For this table we calculated the outward shift of the neighbours and maximum gap near the Fermi level of 16 point defects in crystals that contain indium, using r2SCAN+D3(BJ)-ATM as implemented in the unnamed plane-wave code.

\begin{tabular}{lrrrr}
\hline
crystal & crystal structure & defect & mean outward shift of neighbours (Å) & max. gap near the Fermi level (eV) \\
\hline
In2CuAgS4 & P-4m2 & In-on-Cu antisite, cell of 32 atoms & 0.27 & 0.28 \\
Al2In2AsP3 & Amm2 & In-on-Al antisite (next to 4 P), cell of 32 atoms & 0.14 & 1.71 \\
Ga3InSeS3 & P3m1 & In-on-Ga antisite (site 1 of 3), cell of 32 atoms & 0.14 & 1.65 \\
AlGaInAs3 & Cm & In-on-Al antisite (site 2 of 2), cell of 36 atoms & 0.14 & 1.05 \\
Ga3InCu4O8 & P2/m & In-on-Ga antisite (site 2 of 3), cell of 32 atoms & 0.13 & 1.06 \\
Al3Ga2InN6 & Pm & N-on-Al antisite (site 3 of 3), cell of 24 atoms & 0.12 & 1.14 \\
Sc5InN6 & P2/m & In-on-Sc antisite (site 2 of 3), cell of 24 atoms & 0.05 & 1.38 \\
InHO2 & Pmn2\_1 & O vacancy (site 2 of 2), cell of 31 atoms & 0.04 & 2.05 \\
In5AgSe4S4 & P-42m & In vacancy (next to 4 S), cell of 27 atoms & 0.03 & 1.19 \\
Sc2AlInO6 & R3 & O vacancy (site 1 of 2), cell of 39 atoms & 0.03 & 2.42 \\
AlGa2InO6 & R3 & O vacancy (site 1 of 2), cell of 39 atoms & -0.09 & 2.63 \\
ScInCdO4 & R3m & Sc-on-Cd antisite, cell of 49 atoms & -0.17 & 2.02 \\
Ga4In2SeS5 & – & S vacancy (site 1 of 5), sheet, cell of 35 atoms & -0.18 & 1.00 \\
InAgGeSe4 & I-4 & Ag vacancy, cell of 34 atoms & -0.18 & 1.46 \\
Sc2GaInO6 & Cm & O vacancy (next to 2 Ga), cell of 29 atoms & -0.35 & 2.99 \\
GaIn3Sb4 & I-42m & In vacancy (site 2 of 2), cell of 39 atoms & -0.41 & 0.21 \\
\hline
\end{tabular}

At the upper end of the maximum gap near the Fermi level range is the O vacancy in Sc2GaInO6, with 2.99 eV. At the lower end is the In vacancy in GaIn3Sb4, with 0.21 eV. The maximum gap near the Fermi level does not follow the outward shift of the neighbours in any obvious pattern within this set.